The values of bulk modulus, elastic constant C11 and volume per atom shown here for 15 crystals that contain germanium come from SevenNet-l3i5 calculations carried out in SevenNet.

| crystal | bulk modulus (GPa) | C11 (GPa) | volume per atom (Å³) |
|---|---|---|---|
| Mg2TiGeO6 (R3) | 165 | 310.4 | 10.329 |
| HfGeO4 (I-4m2) | 167 | 283.7 | 12.646 |
| TiGeC2 (P3m1) | 174 | 285.4 | 12.782 |
| ZrGeN2 (R-3m) | 186 | 319.5 | 13.469 |
| MoSiGe (P4/mmm) | 202 | 262.6 | 14.610 |
| CoIrSi2Ge2 (R-3m) | 145 | 159.2 | 15.089 |
| SrAl2Ge2O8 (P-3) | 81 | 147.5 | 15.105 |
| MnPtGe (P6_3/mmc) | 108 | 173.2 | 15.280 |
| CoPdSi2Ge2 (R-3m) | 103 | 126.9 | 15.406 |
| Si14GeSn (P-4m2) | 82 | 142.4 | 21.392 |
| GeSnS2 (R-3m) | 59 | 93.7 | 22.659 |
| SrSc2HfGe2 (I4mm) | 63 | 88.6 | 23.602 |
| Si2Ge3Sn (P3m1) | 66 | 107.1 | 24.174 |
| SiGe3Sn2 (P3m1) | 54 | 77.0 | 26.948 |
| SiGeSn2 (R3m) | 56 | 73.3 | 28.119 |

Crystals with a larger volume per atom mostly show a lower elastic constant C11, with some exceptions. Comparing ZrGeN2 and HfGeO4 shows an exception. The volume per atom is larger for ZrGeN2 (13.469 Å³) than for HfGeO4 (12.646 Å³). The elastic constant C11, however, is higher for ZrGeN2 (319.5 GPa) than for HfGeO4 (283.7 GPa). The volume per atom ranges from 10.329 Å³ for Mg2TiGeO6 up to 28.119 Å³ for SiGeSn2. Taking only the 5 crystals that contain tin, the mean volume per atom is 24.658 Å³. For the others it is 14.832 Å³. Some of these crystals exist only on paper, and calculations like these do not show which of them can be made.